This report covers 8 crystals that contain titanium. Their transverse speed of sound, elastic constant C11 and density were obtained from PET-OMat-S calculations carried out with UPET 0.3.1.

| crystal | structure | transverse speed of sound (km/s) | C11 (GPa) | density (g/cm³) |
|---|---|---|---|---|
| SrTiCuH6 | F-43m | 2.62 | 73.2 | 3.224 |
| TiCrC2 | P4/mmm | 5.24 | 405.6 | 5.479 |
| ZrHfTiN3 | P3m1 | 4.01 | 419.1 | 8.904 |
| TiGaAu | half-Heusler | 2.33 | 159.6 | 9.242 |
| Hf2Ti2NbN5 | R3m | 3.82 | 438.4 | 9.527 |
| TiCo3Rh3Mo | P4mm | 3.54 | 334.3 | 10.102 |
| TiTaMo2 | P4/mmm | 1.40 | 268.9 | 10.672 |
| TiTaCoRu | P4mm | 2.60 | 300.3 | 11.015 |

In the elastic constant C11 column the two ends are Hf2Ti2NbN5 and SrTiCuH6: Hf2Ti2NbN5 has the highest elastic constant C11 with 438.4 GPa, and SrTiCuH6 the lowest elastic constant C11 with 73.2 GPa. The elastic constant C11 and the transverse speed of sound broadly move together here. Where the elastic constant C11 is higher, the transverse speed of sound is mostly higher too. Compare Hf2Ti2NbN5 with TiCrC2. Although Hf2Ti2NbN5 has a higher elastic constant C11 (438.4 GPa versus 405.6 GPa), its transverse speed of sound is lower (3.82 km/s versus 5.24 km/s).